Here are 7 crystals with the rock-salt structure with their density and lattice parameter a, calculated with PBE+U using the unnamed plane-wave code. As for the mean atomic mass, that is taken from the formula rather than calculated.

| crystal | density (g/cm³) | a (Å) | mean atomic mass (u) |
|---|---|---|---|
| NdTe | 6.99 | 6.37 | 136 |
| NdSe | 6.94 | 5.98 | 112 |
| NdS | 6.18 | 5.74 | 88 |
| CdO | 7.87 | 4.77 | 64 |
| FeO | 5.83 | 4.34 | 36 |
| CoO | 6.39 | 4.27 | 37 |
| MgO | 3.48 | 4.25 | 20 |

Broadly speaking, a crystal with a larger lattice parameter a also has a higher mean atomic mass, but the pattern is not strict. FeO and CoO go the other way. The lattice parameter a is 4.34 Å for FeO and 4.27 Å for CoO, so larger for FeO, but the mean atomic mass of FeO is lower, 36 u against 37 u. The 4 crystals that contain oxygen have a mean lattice parameter a of 4.41 Å, and the others one of 6.03 Å.